# Table of calculated Poisson's ratio, volume per atom and density: crystals that contain germanium

The values in this table come from vdW-DF-C09 calculations in SIESTA and cover the Poisson's ratio, volume per atom and density of 8 crystals that contain germanium.

| crystal | structure | Poisson's ratio | volume per atom (Å³) | density (g/cm³) |
|---|---|---|---|---|
| MgGeN2 | R-3m | 0.1708 | 9.75 | 5.319 |
| ScZnGe | P-62m | 0.3107 | 17.08 | 5.931 |
| Ge3C | P3m1 | 0.2636 | 17.58 | 5.428 |
| LiGaGe | half-Heusler | 0.2144 | 18.09 | 4.567 |
| SiGe | zinc blende | 0.2091 | 21.88 | 3.822 |
| GePb3C2 | Imm2 | 0.3076 | 23.12 | 8.597 |
| Si2GeSn | P-4m2 | 0.2336 | 24.70 | 4.160 |
| Ge3Te2Se | P3m1 | 0.2321 | 25.93 | 5.892 |

Crystals with a higher density mostly have a higher Poisson's ratio as well. MgGeN2 departs from this tendency: its density is higher than that of Si2GeSn (5.319 g/cm³ against 4.160 g/cm³), yet its Poisson's ratio is lower (0.1708 against 0.2336). For ScZnGe and Ge3Te2Se, the Poisson's ratio differs clearly (0.3107 and 0.2321), although the density is nearly the same (5.931 g/cm³ and 5.892 g/cm³).